Computed elastic constant C13, formation energy and density for crystals of three elements

The table covers 13 crystals of three elements. Their elastic constant C13, formation energy and density were obtained from calculations with PET-OMat-S in UPET 0.3.1. No calculation is involved in the mean atomic mass. It is fixed by the formula.

\begin{tabular}{lrrrr}
\hline
crystal & C13 (GPa) & mean atomic mass (u) & formation energy (eV/atom) & density (g/cm³) \\
\hline
TlGeI3 (R3m) & 2.64 & 132 & -0.5565 & 4.71 \\
PbSnS2 (P4/mmm) & 18.70 & 98 & -0.4826 & 6.21 \\
LiMgBi (P4/nmm) & 21.38 & 80 & -0.3517 & 5.66 \\
SrTi2Si2 (P4mm) & 30.58 & 48 & -0.1802 & 2.90 \\
Mn2FeNi (P4/mmm) & 36.74 & 56 & 0.0013 & 8.59 \\
CuSbSe2 (R3m) & 39.35 & 86 & -0.0293 & 5.36 \\
Al2GaCu2 (P3m1) & 53.35 & 50 & -0.1309 & 5.54 \\
In2CN (R-3m) & 77.41 & 64 & 0.8821 & 7.82 \\
NbSiP (P4/nmm) & 86.03 & 51 & -0.6790 & 5.48 \\
Ti3Cu2Mo (P4/mmm) & 107.20 & 61 & -0.1032 & 6.75 \\
Co2NiIr (P4/mmm) & 108.78 & 92 & 0.0582 & 12.89 \\
Hf5SiN8 (R-3m) & 124.63 & 74 & -1.4464 & 9.78 \\
NiIrSi (P-62m) & 198.63 & 93 & -0.5216 & 12.46 \\
\hline
\end{tabular}

Crystals with a higher density tend to have a higher elastic constant C13 as well. PbSnS2 and CuSbSe2 do not follow this: PbSnS2 has the higher density (6.21 g/cm³ against 5.36 g/cm³), but its elastic constant C13 is lower (18.70 GPa against 39.35 GPa). In the table, TlGeI3 has the lowest elastic constant C13, 2.64 GPa, and NiIrSi the highest, 198.63 GPa. Averaged over the 3 crystals that contain nickel, the elastic constant C13 is 114.72 GPa, against 56.13 GPa for the rest.